We calculate the effective electron mass, band gap and effective hole mass of 11 crystals that contain tin with LAK, using VASP, and collect the results in the table below. The calculations start from structures relaxed with r2SCAN.

<table>
<tr><th>crystal</th><th>structure</th><th>electron mass (mₑ)</th><th>band gap (eV)</th><th>hole mass (mₑ)</th></tr>
<tr><td>HfSn3O8</td><td>Pmmm</td><td>0.3</td><td>2.627</td><td>1.57</td></tr>
<tr><td>HfSn3Se4S4</td><td>R3m</td><td>0.4</td><td>0.831</td><td>0.59</td></tr>
<tr><td>SnPb4Se2S3</td><td>I4/mmm</td><td>0.2</td><td>0.656</td><td>0.19</td></tr>
<tr><td>LaNbSn2O6</td><td>R-3</td><td>1.0</td><td>2.469</td><td>0.70</td></tr>
<tr><td>SiSn3O8</td><td>P2/m</td><td>0.3</td><td>2.601</td><td>1.66</td></tr>
<tr><td>Si11Sn</td><td>Cm</td><td>0.3</td><td>0.528</td><td>0.33</td></tr>
<tr><td>Si5Sn3</td><td>Pm</td><td>0.2</td><td>0.752</td><td>0.17</td></tr>
<tr><td>HfSn5N8</td><td>I-4</td><td>0.2</td><td>1.109</td><td>0.70</td></tr>
<tr><td>HfSnS4</td><td>Imma</td><td>0.5</td><td>1.063</td><td>0.78</td></tr>
<tr><td>SnC</td><td>P6_3mc</td><td>0.1</td><td>1.451</td><td>0.26</td></tr>
<tr><td>GeSnO4</td><td>P312</td><td>0.4</td><td>3.171</td><td>3.16</td></tr>
</table>

The effective hole mass mostly increases along with the band gap: a larger band gap usually comes with a larger effective hole mass. The tendency does not hold for Si5Sn3 and Si11Sn. With a band gap of 0.752 eV, Si5Sn3 exceeds Si11Sn (0.528 eV) in this respect, but its effective hole mass of 0.17 mₑ is smaller than that of Si11Sn, which is 0.33 mₑ. Of all crystals listed, GeSnO4 shows the largest band gap, at 3.171 eV, while Si11Sn shows the smallest, at 0.528 eV.